### Computed volume per atom and density for crystals that contain aluminium

The table lists the volume per atom and density of 6 crystals that contain aluminium, calculated with PBEsol in VASP. The mean atomic mass needed no calculation beyond the formula.

```
crystal	volume per atom (Å³)	mean atomic mass (u)	density (g/cm³)
AlGa7Bi8 (P-4m2)	31.8	136.68	7.15
Al3Ga2BSb6 (Cm)	26.9	80.15	4.95
AlCuSe2 (P-4m2)	21.3	62.12	4.84
LaTiAlPbO6 (P4/nmm)	11.4	51.70	7.51
ErAlP2O8 (I-4m2)	10.5	32.02	5.06
Sc3TiAl2O9 (P4/mmm)	10.1	25.38	4.19
```

For volume per atom, the extremes were AlGa7Bi8 at 31.8 Å³ and Sc3TiAl2O9 at 10.1 Å³. The order by volume per atom matched the order by mean atomic mass for every crystal in the table. Taken as a group, the 3 crystals that contain oxygen averaged 10.7 Å³ in volume per atom, the remaining ones 26.7 Å³.